Crystals of space group I4/mcm that contain fluorine: volume per atom, maximum atomic spin moment and formation energy

Here we look at 8 crystals of space group I4/mcm that contain fluorine. For each one, PBE+U calculations in VASP 6.6.1 gave the volume per atom, maximum atomic spin moment and formation energy shown in the table.

| crystal | volume per atom (Å³) | max. spin moment of an atom (μB) | formation energy (eV/atom) |
|---|---|---|---|
| CaFeF4 | 13.4 | 3.79 | -3.38 |
| Eu3AlO4F | 14.6 | 6.74 | -3.38 |
| Ba3VO4F | 17.8 | 1.82 | -3.05 |
| Sr3CoO4F | 14.9 | 2.95 | -2.82 |
| K3CoF5 | 18.1 | 2.73 | -2.75 |
| Cs4CrCuF8 | 20.6 | 3.67 | -2.74 |
| CoNiF4 | 10.8 | 2.81 | -2.22 |
| MnPdF4 | 12.8 | 4.69 | -2.17 |

Mean formation energy: -3.08 eV/atom for the 3 crystals that contain oxygen, -2.65 eV/atom for all others. Compare the volume per atom and formation energy columns: no clear pattern links them.